The table lists maximum shift of a host atom, outward shift of the neighbours and defect formation energy for 16 point defects in crystals that contain silicon, calculated with MACE-MPA-0 in MACE.

| crystal | crystal structure | defect | max. shift of a host atom (Å) | mean outward shift of neighbours (Å) | defect formation energy (eV) |
|---|---|---|---|---|---|
| Si2GeSn | P-4m2 | Si-on-Ge antisite, cell of 32 atoms | 0.034 | -0.03 | -0.003 |
| Cr3Si | Pm-3n | Si-on-Cr antisite, cell of 32 atoms | 0.032 | 0.02 | 0.189 |
| Si2Ge4SnPb | I-4 | Pb vacancy, cell of 31 atoms | 0.391 | -0.38 | 1.302 |
| Ta5Si3 | I4/mcm | Ta vacancy (4-fold site), cell of 31 atoms | 0.164 | -0.16 | 1.346 |
| Si3SnC4 | P-43m | C vacancy, cell of 31 atoms | 0.495 | -0.06 | 1.566 |
| SiGe | C2/c | Si vacancy, cell of 31 atoms | 1.138 | -0.40 | 1.846 |
| SiGe7 | R3m | Ge vacancy (site 2 of 7), cell of 31 atoms | 0.447 | -0.30 | 1.859 |
| SiGe2 | P3m1 | Si vacancy (next to 4 Ge), cell of 35 atoms | 0.389 | -0.29 | 2.054 |
| Si11Ge3 | R3m | Si vacancy (site 9 of 11), cell of 41 atoms | 1.977 | -0.57 | 2.145 |
| Si7Ge3Sn2 | P3m1 | Ge vacancy (site 2 of 3), cell of 35 atoms | 0.271 | -0.01 | 2.688 |
| Si11Ge | Pmm2 | Si vacancy (site 3 of 7), cell of 23 atoms | 0.289 | -0.25 | 2.690 |
| Si7Sn | Cm | Sn vacancy, cell of 31 atoms | 0.541 | -0.37 | 2.710 |
| WMoSi3Ge | P4mm | W-on-Si antisite (next to 4 Ge, 4 Mo, 1 Si and 1 W), cell of 24 atoms | 0.036 | 0.01 | 2.881 |
| Ti2Si3Ge | C222 | Ge-on-Ti antisite (site 1 of 3), cell of 24 atoms | 0.121 | 0.10 | 3.364 |
| SiGe2SnO8 | P1 | O vacancy (site 2 of 8), cell of 35 atoms | 1.027 | -0.24 | 3.673 |
| Mg2SiSnN4 | I-4 | Mg vacancy (site 2 of 2), cell of 39 atoms | 0.156 | 0.15 | 4.994 |

As the maximum shift of a host atom rises, the outward shift of the neighbours mostly falls. The trend does not hold for the O vacancy in SiGe2SnO8 and the Pb vacancy in Si2Ge4SnPb. The O vacancy in SiGe2SnO8 has the larger maximum shift of a host atom, 1.027 Å against 0.391 Å, but its outward shift of the neighbours is larger, -0.24 Å against -0.38 Å. The outward shift of the neighbours is largest for the Mg vacancy in Mg2SiSnN4 (0.15 Å) and smallest for the Si vacancy in Si11Ge3 (-0.57 Å).

Only neutral defects are considered, and atoms are exchanged with the pure elements.